**Screening results: substitution energy, change in volume per atom and distance to the site's neighbours for indium-doped crystals**

This table brings together the substitution energy, change in volume per atom and distance to the site's neighbours of 11 indium-doped crystals. The numbers come from calculations with PET-OMat-S in UPET 0.3.1.

| crystal | crystal structure | defect | substitution energy (eV) | change in volume (%) | mean distance to neighbours (Å) |
|---|---|---|---|---|---|
| Si3Ge3N8 | Cc | In-doped, cell of 28 atoms | 2.600 | 3.32 | 2.057 |
| LuRu2Si2 | I4/mmm | In-doped, cell of 25 atoms | 2.749 | 2.95 | 2.603 |
| SiGe | Cm | In-doped, cell of 30 atoms | 0.770 | 2.05 | 2.598 |
| Co4Si3Ge | R3 | In-doped, cell of 32 atoms | 1.455 | 2.02 | 2.663 |
| MgZnSe2 | P3m1 | In-doped, cell of 36 atoms | 0.913 | 1.90 | 2.695 |
| SiGe4Sn3 | P3m1 | In-doped, cell of 32 atoms | -0.136 | 1.66 | 2.682 |
| LiAg2 | P-3m1 | In-doped, cell of 27 atoms | -0.264 | 1.37 | 2.938 |
| ZnAlGaSe4 | I-4 | In-doped, cell of 35 atoms | 0.175 | 1.11 | 2.619 |
| CuAgHgGeTe4 | I-4 | In-doped, cell of 32 atoms | -0.589 | 1.00 | 2.822 |
| Li3Mg3Ag2 | Amm2 | In-doped, cell of 32 atoms | -0.317 | 0.64 | 3.007 |
| Cd2Sn2Sb3P | C2 | In-doped, cell of 32 atoms | -0.003 | -0.32 | 2.786 |

Among these crystals, In-doped Li3Mg3Ag2 has the largest distance to the site's neighbours, at 3.007 Å, while In-doped Si3Ge3N8 has the smallest distance to the site's neighbours, at 2.057 Å. There is a general tendency for a higher substitution energy to come with a smaller distance to the site's neighbours, with some exceptions.

Compare In-doped Co4Si3Ge with In-doped SiGe: the substitution energy is higher for In-doped Co4Si3Ge (1.455 eV against 0.770 eV), while the distance to the site's neighbours is larger (2.663 Å against 2.598 Å). The same happens with In-doped MgZnSe2 and In-doped ZnAlGaSe4. Although In-doped MgZnSe2 has the higher substitution energy of the two (0.913 eV versus 0.175 eV), its distance to the site's neighbours is larger, with 2.695 Å for In-doped MgZnSe2 against 2.619 Å for In-doped ZnAlGaSe4. The mean distance to the site's neighbours is 2.922 Å among the 3 crystals that contain silver and 2.588 Å among the rest.

All defects here are neutral. Their energies are for atoms exchanged with the pure elements.